For each of 17 point defects in crystals that contain oxygen, the distance to the site's neighbours and maximum gap near the Fermi level were calculated with PBE using the unnamed plane-wave code and are given in the table below.

| crystal | crystal structure | defect | mean distance to neighbours (Å) | max. gap near the Fermi level (eV) |
|---|---|---|---|---|
| RbNaH2O2 | Pm | P-doped, +1% biaxial strain in the (001) plane, cell of 36 atoms | 1.4317 | 1.576 |
| SiO2 | P3_121 | 4.17% Al | 1.7449 | 5.456 |
| MgZn4O5 | R3m | Al-doped, cell of 30 atoms | 1.8157 | 0.750 |
| Ca2In2O5 | Ima2 | Ge-doped, cell of 36 atoms | 1.8211 | 0.982 |
| MgZnW2O8 | P2 | N-doped, cell of 24 atoms | 1.8663 | 2.234 |
| Al2O3 | C2/m | 25% Ge | 1.9192 | 1.597 |
| TaNbO5 | Immm | Ti-doped, cell of 28 atoms | 1.9478 | 1.921 |
| TaNb2BiO10 | Amm2 | Sn-doped, cell of 28 atoms | 2.0154 | 1.240 |
| ZrO2 | P2_1/c | 25% Ta | 2.1056 | 3.365 |
| Ba2ZrSnO6 | Fm-3m | N-doped, cell of 40 atoms | 2.1250 | 2.988 |
| ZrTi2Pb3O9 | P4mm | Au-doped, cell of 30 atoms | 2.1710 | 0.681 |
| Ti2MnNiO6 | R3 | Cu-doped, cell of 40 atoms | 2.2143 | 0.346 |
| MgZnO2 | P-4m2 | Ag-doped, cell of 32 atoms | 2.2210 | 1.045 |
| MgZn3O4 | R-3m | F-doped, cell of 32 atoms | 2.2822 | 1.099 |
| BiPO5 | Cc | Ge-doped, cell of 42 atoms | 2.3256 | 1.766 |
| Ba2SrHf3O9 | Cmmm | Cl-doped, cell of 30 atoms | 2.5147 | 3.415 |
| LaGd3O6 | Pm | P-doped, cell of 30 atoms | 3.0112 | 1.754 |

The data give no clear link between the maximum gap near the Fermi level and the distance to the site's neighbours. With a maximum gap near the Fermi level of 1.766 eV for Ge-doped BiPO5 and 1.754 eV for P-doped LaGd3O6, the two are almost equal in maximum gap near the Fermi level. Their distance to the site's neighbours, at 2.3256 Å and 3.0112 Å, is not. Of all entries, P-doped LaGd3O6 has the largest distance to the site's neighbours (3.0112 Å). The smallest belongs to P-doped RbNaH2O2 (1.4317 Å).